I ran 8 crystals that contain niobium through VASP at the r2SCAN level. The table gives their formation energy and minimum direct gap.

| crystal | structure | formation energy (eV/atom) | minimum direct gap (eV) |
|---|---|---|---|
| Na2TaNbO6 | R3 | −2.8613 | 3.27 |
| YNbO4 | I-4m2 | −3.3837 | 2.83 |
| LaNbO4 | Cmmm | −3.2033 | 2.80 |
| Nb6PbO16 | Amm2 | −2.8209 | 2.72 |
| LaNbPb2O6 | Pmm2 | −2.4367 | 2.37 |
| NbCu3S4 | P-43m | −0.7321 | 2.28 |
| TaNbS5 | P2_1/m | −0.8609 | 1.24 |
| NbInAg2O5 | P4mm | −1.4530 | 0.48 |

Formation energy and minimum direct gap tend to go opposite ways. Where the formation energy is higher, the minimum direct gap is usually smaller. It doesn't hold for every pair. NbCu3S4 has a formation energy of −0.7321 eV/atom and NbInAg2O5 one of −1.4530 eV/atom. Still, the minimum direct gap of NbCu3S4 (2.28 eV) is larger than that of NbInAg2O5 (0.48 eV). NbCu3S4 has the highest formation energy, at −0.7321 eV/atom. YNbO4 has the lowest, at −3.3837 eV/atom.